The table lists the mean nearest-neighbour distance, energy above the bulk, band gap and layer spacing of 6 sheets that contain fluorine, calculated with LDA in CP2K.

| crystal | form | mean nearest-neighbour distance (Å) | energy above the bulk (J/m²) | band gap (eV) | layer spacing (Å) |
|---|---|---|---|---|---|
| AgF2 | 2 layers | 2.048 | 0.676 | 0.000 | 2.8194 |
| ZrPbS2F2 | 3 layers | 2.400 | 1.072 | 0.000 | 7.4435 |
| MoAsF | 2 layers | 2.280 | 0.272 | 0.609 | 5.9173 |
| CaSnI2F2 | 2 layers | 2.661 | 0.200 | 1.591 | 8.9047 |
| BiSbN2F2 | 2 layers | 2.089 | 0.421 | 1.638 | 5.7340 |
| SnF4 | 2 layers | 1.928 | 0.519 | 3.722 | 3.7102 |

At 2.661 Å, the mean nearest-neighbour distance of CaSnI2F2 is the largest. At 1.928 Å, that of SnF4 is the smallest. Crystals with a larger layer spacing mostly have a larger mean nearest-neighbour distance. SnF4 breaks this tendency: its layer spacing is larger than that of AgF2 (3.7102 Å against 2.8194 Å), yet its mean nearest-neighbour distance is smaller (1.928 Å against 2.048 Å).